### Calculated maximum atomic spin moment and surface energy for films that contain cobalt

The table contains 13 films that contain cobalt together with their maximum atomic spin moment and surface energy, which were calculated with PBEsol in VASP.

```
crystal            crystal structure    film  max. spin moment of an atom (μB)  surface energy (J/m²)
CoNiPt(010)                     Imm2   3.6 Å                               2.0                  2.516
CoRh(001)                       P2/m  18.9 Å                               1.8                  2.301
Fe2Co3(001)                     C2/m   4.0 Å                               2.7                  2.943
CoNi2Cu(110)                    Pmm2   6.0 Å                               1.8                  2.140
MnCoAs(100)                     Pmm2   8.8 Å                               3.4                  1.597
ThCo2Sn2(100)                 P4/nmm   8.8 Å                               0.0                  1.176
CdCoF4(010)                     Cmmm   6.9 Å                               2.7                  0.420
Fe3Co2(010)                     Fmmm   5.9 Å                               2.7                  2.679
FeCo3(110)                      Pmmm   6.0 Å                               2.7                  2.497
CoNiPt2Si2(11-20)                R3m   5.7 Å                               1.0                  2.138
CoW(11-20)                   WC type   5.4 Å                               0.7                  2.974
CoIr(001)                       C2/m   8.6 Å                               1.5                  3.380
CoAs2O6(11-20)                 P-31m   9.6 Å                               2.6                  1.181
```

Within this set of crystals, surface energy and maximum atomic spin moment showed no clear connection. The surface energy ranged from 0.420 J/m² for CdCoF4(010) to 3.380 J/m² for CoIr(001). With a surface energy of 1.176 J/m², ThCo2Sn2(100) was almost level with CoAs2O6(11-20), which had 1.181 J/m². The maximum atomic spin moment of the two, however, was 0.0 μB and 2.6 μB, a clear difference.